Table of minimum direct gap, electron affinity and ionisation energy for films with (111) faces

The table lists the minimum direct gap, electron affinity and ionisation energy of 8 films with (111) faces, calculated with r2SCAN in GPAW. Before the property calculations, each structure was relaxed with PBE.

| crystal | crystal structure | film | minimum direct gap (eV) | electron affinity (eV) | ionisation energy (eV) |
|---|---|---|---|---|---|
| CsRbS(111) | – | 9 Å, Cs at the surface | 2.217 | 0.561 | 2.53 |
| C(111) | diamond | 6.2 Å, H-capped | 3.340 | 0.566 | 3.91 |
| Li2O(111) | antifluorite | 16.0 Å | 3.436 | 0.707 | 4.14 |
| Rb2S(111) | – | 9 Å, Rb at the surface | 2.330 | 0.818 | 2.98 |
| RbKS(111) | – | 9 Å, K at the surface | 2.493 | 1.101 | 3.44 |
| RbNaS(111) | – | 9 Å, Na at the surface | 2.301 | 2.198 | 4.29 |
| SrH2(111) | fluorite | 10.2 Å | 3.394 | 2.353 | 4.40 |
| Ge(111) | diamond | 6.7 Å, H-capped | 0.826 | 4.009 | 4.83 |

Knowing the electron affinity of a crystal here says little about its minimum direct gap. For CsRbS(111) and C(111), the electron affinity is almost the same, 0.561 eV and 0.566 eV, whereas the minimum direct gap is clearly different, 2.217 eV and 3.340 eV. The minimum direct gap is largest for Li2O(111), at 3.436 eV, and smallest for Ge(111), at 0.826 eV.